# Computed values of maximum zone-centre phonon frequency without LO shift, volume per atom and bulk modulus for crystals of three elements

Calculations with PET-OMat-S in UPET give the maximum zone-centre phonon frequency without LO shift, volume per atom and bulk modulus listed below for 6 crystals of three elements.

| crystal | max. phonon at Γ, no LO shift (cm⁻¹) | volume per atom (Å³) | bulk modulus (GPa) |
|---|---|---|---|
| PdW2B2 (Immm) | 797.1 | 11.5 | 293.8 |
| TaAl2Ru3 (P4/mmm) | 371.6 | 14.5 | 211.0 |
| NiPt2Ge (Pmn2_1) | 222.7 | 15.2 | 172.3 |
| Cu4AgS4 (P-3m1) | 427.9 | 17.2 | 79.7 |
| InCuAu2 (I4/mmm) | 148.6 | 17.4 | 104.8 |
| CaSiGe (R3m) | 319.4 | 23.5 | 53.1 |

Of all crystals listed, CaSiGe has the largest volume per atom (23.5 Å³), while PdW2B2 has the smallest (11.5 Å³). On the whole, a larger volume per atom goes together with a lower bulk modulus in this table. The tendency does not hold for every pair. For InCuAu2, the volume per atom is larger than for Cu4AgS4 (17.4 Å³ and 17.2 Å³), but the bulk modulus is higher (104.8 GPa and 79.7 GPa).